The table below lists the energy above the bulk and electron affinity of 11 sheets that contain oxygen. All values were calculated with LDA using CP2K.

\begin{tabular}{lrrr}
\hline
crystal & form & energy above the bulk (J/m²) & electron affinity (eV) \\
\hline
CdBiClO2 & 2 layers & 0.859 & 4.20 \\
LaBiS2O & 2 layers & 0.528 & 4.80 \\
SnO & 2 layers & 0.495 & 3.95 \\
SnPbO2 & single layer & 0.414 & 2.50 \\
BiClO & single layer & 0.374 & 5.18 \\
Tl2O & 4 layers & 0.312 & 4.41 \\
PbO & 2 layers & 0.267 & 2.79 \\
Si2CO2 & 2 layers & 0.239 & 4.92 \\
LaIO & single layer & 0.163 & 3.05 \\
CrBrO & 2 layers & 0.161 & 4.93 \\
AlClO & single layer & 0.153 & 1.78 \\
\hline
\end{tabular}

No clear relation between the electron affinity and the energy above the bulk can be discerned in this table. A mean energy above the bulk of 0.587 J/m² is obtained for the 3 crystals that contain bismuth, as compared with 0.276 J/m² for the others. The highest energy above the bulk in the table is found for CdBiClO2 (0.859 J/m²), and the lowest energy above the bulk for AlClO (0.153 J/m²).